### Calculated maximum atomic spin moment and volume per atom of crystals of space group Pnma

The data set covers 8 crystals of space group Pnma. For each of them the table gives the maximum atomic spin moment and volume per atom, calculated with PBEsol in Quantum ESPRESSO.

| crystal | max. spin moment of an atom (μB) | volume per atom (Å³) |
|---|---|---|
| MnS2 | 2.1 | 15.6 |
| MnAs | 1.7 | 13.6 |
| MnSeO3 | 4.1 | 12.0 |
| SrRuO3 | 1.0 | 11.8 |
| LiFeAsO4 | 3.3 | 11.0 |
| FeCoP | 1.7 | 10.5 |
| NaTi2O4 | 0.3 | 10.4 |
| CaMnO3 | 2.4 | 10.2 |

The volume per atom ranges from 10.2 Å³ for CaMnO3 up to 15.6 Å³ for MnS2. In this table I see no clear relation between the maximum atomic spin moment and the volume per atom.